Here we compare 13 crystals of space group Pm. For each one the table gives the estimated Vickers hardness and transverse speed of sound. The values come from MACE-MPA-0 calculations in MACE 0.3.16.

| crystal | estimated Vickers hardness (GPa) | transverse speed of sound (km/s) |
|---|---|---|
| Si5SnN8 | 13.1 | 4.761 |
| Al3GaP2N2 | 7.3 | 3.845 |
| AlGaPN | 8.0 | 3.702 |
| SiGe3Sn2N8 | 8.3 | 3.266 |
| Al4As3P | 5.2 | 3.237 |
| Al2InP2N | 5.7 | 3.198 |
| AlGa3P2N2 | 6.7 | 3.188 |
| Al2GaInP2N2 | 5.9 | 3.049 |
| Ga7InAs8 | 4.3 | 2.374 |
| AlIn3SbAs2P | 3.5 | 2.176 |
| Ga3In5Sb4P4 | 3.5 | 2.149 |
| Ga2In2Sb3As | 3.2 | 2.007 |
| GaIn3Sb3P | 2.9 | 1.926 |

The transverse speed of sound of Si5SnN8 is 4.761 km/s. This is the highest value here. The lowest value belongs to GaIn3Sb3P, at 1.926 km/s. The table shows a trend. The estimated Vickers hardness is usually higher in crystals whose transverse speed of sound is higher. SiGe3Sn2N8 has a transverse speed of sound of 3.266 km/s and an estimated Vickers hardness of 8.3 GPa. Al3GaP2N2 has a higher transverse speed of sound, 3.845 km/s. Its estimated Vickers hardness, 7.3 GPa, is nonetheless lower. This pair goes against the trend. Group the crystals. Those that contain antimony (4 of them) average 2.065 km/s in transverse speed of sound. The remaining ones average 3.402 km/s.